# Table of maximum zone-centre phonon frequency without LO shift, mean nearest-neighbour distance and lattice parameter c for crystals of the NiAs type

Below are 10 crystals of the NiAs type with their maximum zone-centre phonon frequency without LO shift, mean nearest-neighbour distance and lattice parameter c. I computed every value in UPET at the PET-OMat-S level.

| crystal | max. phonon at Γ, no LO shift (cm⁻¹) | mean nearest-neighbour distance (Å) | c (Å) |
|---|---|---|---|
| TaCu | 360 | 2.4539 | 4.594 |
| NbCu | 333 | 2.4801 | 4.683 |
| PtAs | 166 | 2.6452 | 5.543 |
| AlAs | 325 | 2.6549 | 6.125 |
| GaAs | 155 | 2.7044 | 6.598 |
| MnSb | 227 | 2.7428 | 5.481 |
| PtBi | 155 | 2.8525 | 5.596 |
| TaSb | 169 | 2.8716 | 5.852 |
| CdSe | 157 | 2.8870 | 6.688 |
| InAs | 132 | 2.8922 | 6.984 |

As a rule, the lattice parameter c is smaller where the maximum zone-centre phonon frequency without LO shift is higher, though not in every case. This does not hold for AlAs and PtAs: AlAs has the higher maximum zone-centre phonon frequency without LO shift of the two, 325 cm⁻¹ against 166 cm⁻¹, and still the larger lattice parameter c, 6.125 Å against 5.543 Å. In this table TaCu reaches the highest maximum zone-centre phonon frequency without LO shift, 360 cm⁻¹, while InAs has the lowest maximum zone-centre phonon frequency without LO shift, 132 cm⁻¹.